Each row of the table is one of 15 crystals that contain iridium, and the columns give its elastic constant C33 and Grüneisen parameter. The numbers were calculated in VASP 6.6.1 with PBEsol.

| crystal | structure | C33 (GPa) | Grüneisen parameter at 300 K |
|---|---|---|---|
| NiIrSi4 | P4/mmm | 244.0 | 1.71 |
| Al3PtRhIr | P4mm | 253.4 | 2.42 |
| IrRu2 | CdI2 type | 748.8 | 2.46 |
| NbRhIr2 | P4/mmm | 519.6 | 2.27 |
| NbAlIr2 | P4/mmm | 403.5 | 2.12 |
| Al2CuIr | P-6m2 | 299.0 | 2.01 |
| TaRh2Ir | P4/mmm | 502.6 | 2.25 |
| IrRu | P-3m1 | 710.2 | 2.23 |
| ZrIrSi3 | I4mm | 287.3 | 2.77 |
| IrO2 | rutile | 667.0 | 0.87 |
| IrRu | P4/mmm | 618.5 | 2.46 |
| Al2Ir | P4/mmm | 406.5 | 1.27 |
| NiIr3 | P-6m2 | 550.4 | 2.35 |
| NbCo2Ir | P4/mmm | 432.0 | 2.02 |
| BaIr2P2 | I4/mmm | 128.0 | 1.40 |

ZrIrSi3 has the largest Grüneisen parameter in the table, at 2.77. The smallest Grüneisen parameter belongs to IrO2, at 0.87. In this table the elastic constant C33 and the Grüneisen parameter show no clear relation. Compare NbAlIr2 and Al2Ir. Their elastic constants C33, 403.5 GPa and 406.5 GPa, are close, while their Grüneisen parameters are not: 2.12 for NbAlIr2, 1.27 for Al2Ir.